# Computed maximum zone-centre phonon frequency without LO shift and volume per atom of crystals that contain nitrogen

Each row holds one of 11 crystals that contain nitrogen. The columns give the maximum zone-centre phonon frequency without LO shift and volume per atom, calculated with r2SCAN in the unnamed code.

```
crystal    structure  max. phonon at Γ, no LO shift (cm⁻¹)  volume per atom (Å³)
Al2PN            R3m                                657.99                15.022
GaIn2As2N      I-4m2                                417.84                21.756
Al2BN3        P6_3mc                               1185.73                 8.977
Al5B3N8           Pm                               1008.82                 8.676
ZnBeGe2N4        I-4                                764.53                10.235
YAlGaN3         P3m1                                681.55                10.730
Sc3AlGaN5         Cm                                720.48                10.430
ThLi2N2          P-3                                573.60                13.037
Ga2InAs2N       P3m1                                523.23                20.555
ScInN2          Pmmn                                584.41                12.003
Al5GaN6         P3m1                                878.28                10.567
```

As a rule, a larger volume per atom comes with a lower maximum zone-centre phonon frequency without LO shift. The trend is clear but not strict. Al2PN and ThLi2N2 form an exception. The volume per atom of Al2PN is 15.022 Å³, against 13.037 Å³ for ThLi2N2. The maximum zone-centre phonon frequency without LO shift of Al2PN is 657.99 cm⁻¹, which is higher than the 573.60 cm⁻¹ of ThLi2N2. Split the table by whether the crystals contain indium. The 3 that do have a mean volume per atom of 18.105 Å³. The others average 10.959 Å³. The volume per atom ranges from 8.676 Å³ for Al5B3N8 to 21.756 Å³ for GaIn2As2N.